# Density, band gap and maximum atomic spin moment across crystals that contain oxygen

We worked through 8 crystals that contain oxygen in the unnamed code, computing the density, band gap and maximum atomic spin moment of each with PBEsol, and the results went into the table below.

<table>
<tr><th>crystal</th><th>density (g/cm³)</th><th>band gap (eV)</th><th>max. spin moment of an atom (μB)</th></tr>
<tr><td>Ti3O5 (Cmcm)</td><td>4.095</td><td>0.0</td><td>0.35</td></tr>
<tr><td>LiNbCrO4 (P4_322)</td><td>4.801</td><td>0.0</td><td>2.55</td></tr>
<tr><td>TiFe2BiO6 (R3)</td><td>6.729</td><td>0.0</td><td>3.50</td></tr>
<tr><td>Mn2AlAgO4 (I-42m)</td><td>5.060</td><td>0.0</td><td>4.08</td></tr>
<tr><td>Ba2Mn2Bi2O (P6_3/mmc)</td><td>7.051</td><td>0.0</td><td>3.51</td></tr>
<tr><td>Ti5V3O16 (P1)</td><td>4.325</td><td>0.0</td><td>0.91</td></tr>
<tr><td>SrRuO3 (Imma)</td><td>6.603</td><td>0.0</td><td>0.94</td></tr>
<tr><td>NaCrO2 (R-3m)</td><td>4.386</td><td>1.2</td><td>2.41</td></tr>
</table>

The highest density in the table belonged to Ba2Mn2Bi2O (7.051 g/cm³), and the lowest density belonged to Ti3O5 (4.095 g/cm³). Crystals whose maximum atomic spin moment was larger usually had a density that was higher as well, with some exceptions. Take LiNbCrO4 and SrRuO3. LiNbCrO4 had a larger maximum atomic spin moment (2.55 μB vs. 0.94 μB) but a lower density (4.801 g/cm³ vs. 6.603 g/cm³), which went against the trend.

As a rule, PBEsol underestimates band gaps compared with measurement.